### Maximum atomic spin moment and defect formation energy in point defects in crystals that contain bromine

The maximum atomic spin moment and defect formation energy of 7 point defects in crystals that contain bromine were calculated with PBE+D3(BJ) in GPAW 26.7.0 and are tabulated below.

```
crystal	crystal structure	defect	max. spin moment of an atom (μB)	defect formation energy (eV)
HfBrN	Pmmn	Br vacancy, cell of 23 atoms	0.12	4.2
SnPb2I4Br2	P3m1	Pb vacancy (next to 3 Br and 3 I), cell of 35 atoms	0.16	3.8
Al2Se2BrCl	Pmm2	Al vacancy (next to 2 Cl and 4 Se), −1.2% biaxial strain in the (001) plane, cell of 23 atoms	0.18	3.5
MgBr2	CdI2 type	Mg vacancy, −0.5% biaxial strain in the (0001) plane, cell of 26 atoms	0.19	1.2
SbSBr	Pnma	S-on-Br antisite, cell of 24 atoms	0.19	1.9
ZrTiBr3Cl3	P31m	Br vacancy, cell of 23 atoms	0.69	3.5
VBiP2Br2	Pm	Br vacancy (2-fold site), cell of 23 atoms	0.97	1.7
```

Maximum atomic spin moment and defect formation energy tend to move in opposite directions, a larger maximum atomic spin moment mostly going with a lower defect formation energy. Although the maximum atomic spin moment of the Br vacancy in ZrTiBr3Cl3 is larger than that of the Mg vacancy in MgBr2 (0.69 μB against 0.19 μB), its defect formation energy is higher (3.5 eV against 1.2 eV). The Mg vacancy in MgBr2 has the lowest defect formation energy (1.2 eV), and the Br vacancy in HfBrN the highest (4.2 eV).